Calculated volume per atom, net spin moment per atom, degree of spin polarisation near the Fermi level and density of states near the Fermi level are given for 6 crystals of three elements. The calculations were done with PBE in VASP.

\begin{tabular}{lrrrr}
\hline
crystal & volume per atom (Å³) & net moment per atom (μB) & degree of spin polarisation (\%) & DOS within 0.2 eV of the Fermi level (states/eV per atom) \\
\hline
DyPdBi (half-Heusler) & 25.9 & 1.594 & 91 & 2.7 \\
MnZn2Cu (P4/mmm) & 13.3 & 0.685 & 33 & 0.5 \\
VCrS4 (Cmmm) & 17.7 & 0.486 & 68 & 0.6 \\
Ti2MnFe (P4/mmm) & 13.1 & 0.137 & 46 & 0.6 \\
Zr2Co3Ni (R-3m) & 13.8 & 0.185 & 27 & 1.2 \\
MnCuS2 (R-3m) & 15.5 & 1.000 & 96 & 0.3 \\
\hline
\end{tabular}

Of all entries, the volume per atom of DyPdBi is largest (25.9 Å³). That of Ti2MnFe is smallest (13.1 Å³). When the crystals are compared, a larger volume per atom is usually matched by a larger net spin moment per atom.

Against this tendency, the net spin moment per atom of VCrS4 (0.486 μB) is smaller than that of MnZn2Cu (0.685 μB), although VCrS4 has a larger volume per atom (17.7 Å³ against 13.3 Å³). The crystals that contain manganese number 3. A mean volume per atom of 14.0 Å³ is found for them, against 19.1 Å³ for the rest.